### Maximum zone-centre phonon frequency without LO shift, minimum optical phonon frequency and mean nearest-neighbour distance of crystals of four elements

Collected here are 11 crystals of four elements together with their maximum zone-centre phonon frequency without LO shift, minimum optical phonon frequency and mean nearest-neighbour distance, as calculated in VASP with PBEsol.

```
crystal             max. phonon at Γ, no LO shift (cm⁻¹)  min. optical phonon at Γ (cm⁻¹)  mean nearest-neighbour distance (Å)
BaHfAl2O6 (P4/mmm)                                 881.3                           -223.0                                1.992
AlInSbAs (P-4m2)                                   330.3                             39.6                                2.602
MgHg2SeS2 (P3m1)                                   310.4                             23.5                                2.532
Li2TaNbO6 (R-3)                                    890.2                            -81.1                                1.982
YGa2InN4 (P2/m)                                    606.0                             84.3                                2.160
ZnCdSi2As4 (I-4)                                   389.7                             56.5                                2.409
K2NbSbO6 (Pmm2)                                    794.2                           -103.5                                2.127
Ba2CaMoO6 (Fm-3m)                                  800.7                            -81.7                                2.162
GaBiSO6 (P312)                                     729.6                             91.4                                1.793
AlNiCuRu (P4mm)                                    334.0                            173.0                                2.479
La2ScAlO6 (I4/m)                                   736.7                           -100.5                                2.030
```

Of the crystals in the table, AlInSbAs has the largest mean nearest-neighbour distance, at 2.602 Å, while GaBiSO6 has the smallest, at 1.793 Å. On the whole, the maximum zone-centre phonon frequency without LO shift is lower where the mean nearest-neighbour distance is larger, although the rule is not strict. Not every pair fits, however. Compared with GaBiSO6, Ba2CaMoO6 has the larger mean nearest-neighbour distance, 2.162 Å against 1.793 Å, and still its maximum zone-centre phonon frequency without LO shift of 800.7 cm⁻¹ is higher than the 729.6 cm⁻¹ of GaBiSO6. When reading the phonon frequencies below, treat each negative number as an imaginary frequency. Its presence means that the structure is not stable in this form.